This table holds calculated band gap, Young's modulus, volume per atom and electronic permittivity for 8 crystals of space group Cmc2_1. The method was PBEsol, run in the unnamed plane-wave code.

```
crystal    band gap (eV)  Young's modulus (GPa)  volume per atom (Å³)  electronic relative permittivity
Al3As2P              1.7                    102                  22.0                               9.2
Ti2N2O               2.1                     77                  16.2                               6.0
Mg2CdSeS2            2.3                     45                  24.3                               5.0
Si2SnC3              2.4                    346                  11.9                               8.2
AlGa2N3              2.6                    279                  11.1                               5.4
LaTaO4               3.4                    179                  13.5                               5.2
LuTaO4               3.5                    162                  13.0                               4.8
YTaO4                3.6                    176                  13.0                               4.8
```

- Where the Young's modulus is higher, the volume per atom is mostly smaller.
- LaTaO4 and LuTaO4 break the tendency. With 179 GPa, the Young's modulus of LaTaO4 is higher than the 162 GPa of LuTaO4. Its volume per atom, 13.5 Å³, is larger than the 13.0 Å³ of LuTaO4.
- Mg2CdSeS2 has the largest volume per atom in the table, at 24.3 Å³. AlGa2N3 has the smallest, at 11.1 Å³.